# Gap between filled and empty levels, substitution energy and change in volume per atom for a set of arsenic-doped crystals that contain phosphorus

The table below lists the gap between filled and empty levels, substitution energy and change in volume per atom of 6 arsenic-doped crystals that contain phosphorus, calculated with PBEsol in GPAW.

| crystal | crystal structure | defect | gap between filled and empty levels (eV) | substitution energy (eV) | change in volume (%) |
|---|---|---|---|---|---|
| BPO4 | I-4 | As-doped, cell of 30 atoms | 5.379 | 3.882 | 1.702 |
| AlP | Imm2 | As-doped, −1% biaxial strain in the (110) plane, cell of 32 atoms | 1.226 | 0.368 | 0.393 |
| AlGa4P5 | R3m | As-doped, cell of 30 atoms | 1.502 | 0.294 | 0.773 |
| ZnGeP2 | I-42d | As-doped, cell of 32 atoms | 1.053 | 0.218 | 0.779 |
| CdGeP2 | I-42d | As-doped, cell of 32 atoms | 0.727 | 0.133 | 0.763 |
| CaCd2P2 | P-3m1 | As-doped, cell of 30 atoms | 0.818 | 0.052 | 0.684 |

In most cases, a higher substitution energy is accompanied by a larger gap between filled and empty levels. Compared with As-doped AlGa4P5, As-doped AlP has the higher substitution energy (0.368 eV against 0.294 eV) and nevertheless the smaller gap between filled and empty levels (1.226 eV against 1.502 eV), contrary to the tendency. The defects considered are neutral. Their energies are given for atoms exchanged with the pure elements.